Each row gives one of 7 crystals that contain nickel, with the Fermi velocity, mean nearest-neighbour distance and density of states near the Fermi level calculated with LDA in VASP.

| crystal | mean Fermi velocity (×10⁵ m/s) | mean nearest-neighbour distance (Å) | DOS within 0.2 eV of the Fermi level (states/eV per atom) |
|---|---|---|---|
| TiNi2B (Heusler) | 2.574 | 2.350 | 0.707 |
| MnNi2Cu (Cmmm) | 2.573 | 2.451 | 1.099 |
| Zn3Ni (P4/mmm) | 6.781 | 2.485 | 0.350 |
| MnNi2Sn (Heusler) | 4.035 | 2.552 | 0.703 |
| NiCu2Sn (F-43m) | 8.964 | 2.560 | 0.356 |
| HfNi2Sb (Heusler) | 6.584 | 2.665 | 0.342 |
| NiAg2Sn (F-43m) | 8.386 | 2.729 | 0.396 |

At 1.099 states/eV per atom, the density of states near the Fermi level of MnNi2Cu is the highest in the table. That of HfNi2Sb, at 0.342 states/eV per atom, is the lowest. In most cases, a crystal with a higher Fermi velocity has a lower density of states near the Fermi level. NiCu2Sn runs against this: its Fermi velocity is higher than that of HfNi2Sb (8.964 ×10⁵ m/s against 6.584 ×10⁵ m/s), yet its density of states near the Fermi level is higher (0.356 states/eV per atom against 0.342 states/eV per atom).